This table holds calculated band gap, elastic constant C11 and volume per atom for 6 crystals of three elements. The method was revPBE+D3(BJ), and the program was CP2K.

| crystal | structure | band gap (eV) | C11 (GPa) | volume per atom (Å³) |
|---|---|---|---|---|
| GePbAs2 | R3m | 0.00 | 45 | 29.1 |
| AlIn2As3 | P3m1 | 0.31 | 108 | 26.1 |
| Cd5TeSe4 | I-4m2 | 0.58 | 70 | 29.6 |
| Al3As2P | P3m1 | 1.46 | 151 | 21.3 |
| RbPbBr3 | cubic perovskite | 1.55 | 51 | 41.7 |
| CsPbBr3 | cubic perovskite | 1.60 | 49 | 42.4 |

The elastic constant C11 spans from 45 GPa for GePbAs2 to 151 GPa for Al3As2P. In most cases, where the volume per atom is larger, the elastic constant C11 is lower. Not all pairs follow the trend. RbPbBr3 has a larger volume per atom than GePbAs2 (41.7 Å³ vs. 29.1 Å³). Its elastic constant C11 is higher, though: 51 GPa vs. 45 GPa. Among the 3 crystals that contain lead, the mean elastic constant C11 is 48 GPa. Among the others it is 110 GPa. The band gaps here come from revPBE+D3(BJ). They are usually smaller than measured values.